## Elastic constant C11 and density of crystals that contain barium

Listed here are 16 crystals that contain barium together with their elastic constant C11 and density, each obtained from an LDA calculation in GPAW.

| crystal | C11 (GPa) | density (g/cm³) |
|---|---|---|
| BaMg2Sb2 (P-3m1) | 80 | 4.67 |
| BaLiAs (P6_3/mmc) | 88 | 4.72 |
| Ba2SnS3 (P-3m1) | 88 | 4.75 |
| BaClF (P4/nmm) | 86 | 4.88 |
| BaCa2Bi2 (P-3m1) | 56 | 5.56 |
| BaMg2Bi2 (P-3m1) | 72 | 6.21 |
| BaTiO3 (cubic perovskite) | 347 | 6.30 |
| Ba2NbAlO6 (Fm-3m) | 299 | 6.67 |
| BaAgAs (P-6m2) | 126 | 6.79 |
| BaAgAs (P6_3/mmc) | 127 | 6.82 |
| Ba2ZrSnO6 (Fm-3m) | 322 | 6.96 |
| BaGeO3 (cubic perovskite) | 308 | 7.31 |
| BaSnO3 (cubic perovskite) | 309 | 7.43 |
| Ba2TaSbO6 (Fm-3m) | 279 | 7.53 |
| BaPbO3 (cubic perovskite) | 257 | 8.60 |
| BaTaNO2 (P4/mmm) | 415 | 9.07 |

The elastic constant C11 ranges from 56 GPa for BaCa2Bi2 to 415 GPa for BaTaNO2. As a rule, though with some exceptions, the crystals with the higher densities also have the higher elastic constants C11.

Not every pair follows the pattern. For BaPbO3 and BaTiO3, the densities are 8.60 g/cm³ and 6.30 g/cm³, so BaPbO3 has the higher density, yet the elastic constants C11 are 257 GPa and 347 GPa, and the elastic constant C11 of BaPbO3 is the lower one. Ba2NbAlO6 and BaAgAs (P-6m2) have nearly the same density, 6.67 g/cm³ and 6.79 g/cm³, but clearly different elastic constants C11, 299 GPa and 126 GPa.